This table holds the Debye temperature and elastic constant C33 of 15 crystals that contain germanium, calculated with CHGNet 0.3.0 in the chgnet package.

```
crystal    structure  elastic Debye temperature (K)  C33 (GPa)
GeO2          rutile                            634     444.45
Ti3GeS4O       P-6m2                            313     204.69
ZrHfGeO6        P3m1                            452     302.58
GeO2        P4_2/mnm                            634     444.03
Ca2VGeO6      P4/mmm                            586     229.66
ZnGeN2          P3m1                            392     218.08
Ca2TiGeO6     P4/mmm                            697     304.66
ZnCu2GeS4      I-42m                            198      76.55
Si2Ge           P3m1                            220      91.03
ZnGeP2         I-42d                            184      58.00
HfGeO4         I-4m2                            305     268.85
V3GeS4O        P-6m2                            375     254.72
GeO2        P4_12_12                            305      30.35
HfGeO4          R-3m                            406     215.98
NbGe2         P6_222                            275     218.50
```

Sorting by Debye temperature roughly sorts by elastic constant C33 too, since higher Debye temperatures tend to come with higher elastic constants C33. An exception is HfGeO4 (R-3m): its Debye temperature is higher than that of HfGeO4 (I-4m2) (406 K against 305 K), yet its elastic constant C33 is lower (215.98 GPa against 268.85 GPa). The 10 crystals that contain oxygen have a mean elastic constant C33 of 270.00 GPa, the others one of 132.43 GPa. Of all entries, GeO2 (rutile) comes out with the highest elastic constant C33 (444.45 GPa). The lowest elastic constant C33 is that of GeO2 (P4_12_12), at 30.35 GPa.